Table of elastic constant C13, elastic constant C44 and elastic constant C11 for crystals that contain germanium

For this table I ran MACE with MACE-MPA-0 on 10 crystals that contain germanium and took their elastic constant C13, elastic constant C44 and elastic constant C11 from the output. Unlike the other columns, the mean atomic mass needs no calculation. The formula determines it.

| crystal | C13 (GPa) | mean atomic mass (u) | C44 (GPa) | C11 (GPa) |
|---|---|---|---|---|
| CaCu2GeSe4 (I-4) | 43 | 69.5 | 11.4 | 62 |
| Ti3V3Si2Ge (P-62m) | 102 | 47.2 | 107.3 | 238 |
| Ge5Sn4Pb (R3m) | 29 | 104.5 | 11.3 | 63 |
| Pt4GeSn (P-6m2) | 129 | 161.9 | 3.9 | 195 |
| ZnGeSn2O6 (R3) | 88 | 47.1 | 53.0 | 211 |
| ZnGeBi2O6 (R3) | 27 | 65.2 | 19.3 | 182 |
| Sr3GeTe (P3m1) | 15 | 92.6 | 16.2 | 47 |
| Cu4GeP10 (R3m) | 36 | 42.4 | 28.7 | 94 |
| Pd4PtGe (P-6m2) | 109 | 115.6 | 15.5 | 209 |
| Ni2GeP (P-6m2) | 96 | 55.2 | 74.4 | 168 |

As far as I can see, elastic constant C13 and elastic constant C11 tend to rise together here. Compare CaCu2GeSe4 with ZnGeBi2O6. The elastic constant C13 of CaCu2GeSe4 is 43 GPa, that of ZnGeBi2O6 27 GPa, but the elastic constant C11 of CaCu2GeSe4, 62 GPa, is lower than that of ZnGeBi2O6, 182 GPa. Ti3V3Si2Ge comes out on top in elastic constant C11 at 238 GPa, while Sr3GeTe sits at the bottom with 47 GPa.